### Density and minimum direct gap for a set of crystals that contain selenium

For 17 crystals that contain selenium, the density and minimum direct gap given here were calculated with r2SCAN, using the unnamed code.

| crystal | density (g/cm³) | minimum direct gap (eV) |
|---|---|---|
| Cd3HgTe2Se2 (P3m1) | 6.2 | 0.16 |
| MgCdHg3Se5 (Imm2) | 6.6 | 0.30 |
| ZnCdTeSe (P3m1) | 5.6 | 0.36 |
| Tl3AsSe2S (Cm) | 7.1 | 0.98 |
| Zn2Hg3Pb3Se8 (Cmm2) | 6.6 | 1.03 |
| Mg6Te5Se (C2/m) | 4.7 | 1.10 |
| ZnCd2Se3 (Imm2) | 5.5 | 1.19 |
| Sb2Se3 (Pnma) | 5.5 | 1.21 |
| BaSe3 (P4/mbm) | 5.7 | 1.25 |
| BaWSe4 (I4_1/a) | 5.4 | 1.29 |
| ZrSnSe3 (R3m) | 4.9 | 1.29 |
| Ca3GeSe4 (Pmmm) | 4.2 | 1.62 |
| Zn4BeTe2Se3 (Imm2) | 5.3 | 1.75 |
| Ge3Se4O2 (P1) | 4.5 | 1.86 |
| Na3PSe2S2 (Fmm2) | 2.9 | 2.00 |
| Ca3PbSe4 (Pmmm) | 4.9 | 2.38 |
| BaHgSe2 (R-3m) | 4.7 | 2.72 |

Among these crystals, BaHgSe2 has the largest minimum direct gap, at 2.72 eV, and Cd3HgTe2Se2 the smallest, at 0.16 eV. Taken as a whole, the table shows a tendency for the density to be lower in crystals whose minimum direct gap is larger.

BaWSe4 goes against this trend. Its minimum direct gap is larger than that of Mg6Te5Se, 1.29 eV against 1.10 eV. Yet its density is higher, 5.4 g/cm³ against 4.7 g/cm³. A further case of this kind is Ca3PbSe4 compared with Ca3GeSe4. Although Ca3PbSe4 has the larger minimum direct gap of the two, at 2.38 eV against 1.62 eV, its density is higher, at 4.9 g/cm³ against 4.2 g/cm³. For the 4 crystals in the table that contain cadmium, the mean minimum direct gap comes to 0.50 eV. The remaining crystals have a mean of 1.58 eV.